Each of the 14 point defects in crystals that contain germanium in the table was calculated with r2SCAN in the unnamed plane-wave code, and the rows give the resulting change in volume per atom and distance to the site's neighbours.

| crystal | crystal structure | defect | change in volume (%) | mean distance to neighbours (Å) |
|---|---|---|---|---|
| Ge | P6_3/mmc | Cd-doped, cell of 72 atoms | 0.6 | 2.55 |
| GeNi2O4 | spinel | Pd-doped, cell of 28 atoms | 2.4 | 2.18 |
| GeO2 | rutile | V-doped, cell of 24 atoms | 0.7 | 1.91 |
| Si11Ge3 | Cm | Sn-doped, cell of 28 atoms | 1.7 | 2.55 |
| Si5GeN8 | I-4 | 10% In | 4.6 | 2.09 |
| Y3Ge5 | P-62c | Ca-doped, cell of 32 atoms | 0.5 | 3.15 |
| SiGe5Sn2 | R3m | 25% Bi | 3.0 | 2.81 |
| V3Ge | Pm-3n | 16.7% Mo | 2.1 | 2.77 |
| CdAg2GeTe2Se2 | C2 | Zn-doped, cell of 32 atoms | 0.0 | 2.58 |
| Si2GeSn | R3m | P-doped, cell of 28 atoms | -0.4 | 2.52 |
| Ge2Sb2Te5 | Cm | Pb-doped, cell of 36 atoms | 0.8 | 3.20 |
| Mg2Ge | antifluorite | Cu-doped, cell of 48 atoms | -0.9 | 2.72 |
| Ag2GeTeS2 | Imm2 | 25% Cd | 2.1 | 2.65 |
| GeTe | R3m | 3.7% Fe | 0.0 | 2.97 |

The largest distance to the site's neighbours in this set belongs to Pb-doped Ge2Sb2Te5 (3.20 Å) and the smallest to V-doped GeO2 (1.91 Å). Between the distance to the site's neighbours and the change in volume per atom, no consistent trend can be seen here. A mean distance to the site's neighbours of 2.85 Å is found for the 4 crystals that contain tellurium, compared with 2.52 Å for all others. V3Ge with 16.7% Mo and Cu-doped Mg2Ge sit almost level in distance to the site's neighbours (2.77 Å and 2.72 Å), while their change in volume per atom values, 2.1 % and -0.9 %, are well apart.